## Mean nearest-neighbour distance and density across elemental crystals

The table lists mean nearest-neighbour distance and density for 14 elemental crystals, calculated at the r2SCAN+rVV10 level with VASP.

\begin{tabular}{lrr}
\hline
crystal & mean nearest-neighbour distance (Å) & density (g/cm³) \\
\hline
P (Pa-3) & 1.89 & 1.482 \\
P (P4\_2/mnm) & 2.04 & 2.746 \\
C (diamond) & 1.54 & 3.536 \\
Ti (bcc) & 2.81 & 4.659 \\
Se (Pbam) & 2.35 & 5.329 \\
Se (Pm-3m) & 2.80 & 5.955 \\
V (bcc) & 2.58 & 6.405 \\
Sn (Pm-3m) & 3.04 & 6.998 \\
In (bcc) & 3.24 & 7.301 \\
Ni (bcc) & 2.39 & 9.295 \\
Ag (P6\_3/mmc) & 2.88 & 10.508 \\
Th (fcc) & 3.56 & 12.030 \\
Ru (bcc) & 2.62 & 12.124 \\
Au (bcc) & 2.83 & 18.726 \\
\hline
\end{tabular}

Where the mean nearest-neighbour distance is larger, the density is usually higher too. Sn and Ru run against this trend. The mean nearest-neighbour distance of Sn is larger (3.04 Å against 2.62 Å), but its density is lower (6.998 g/cm³ against 12.124 g/cm³). Ti likewise departs from the trend relative to Ni, combining a larger mean nearest-neighbour distance (2.81 Å vs. 2.39 Å) with a lower density (4.659 g/cm³ vs. 9.295 g/cm³). The density is highest for Au, at 18.726 g/cm³, and lowest for P (Pa-3), at 1.482 g/cm³.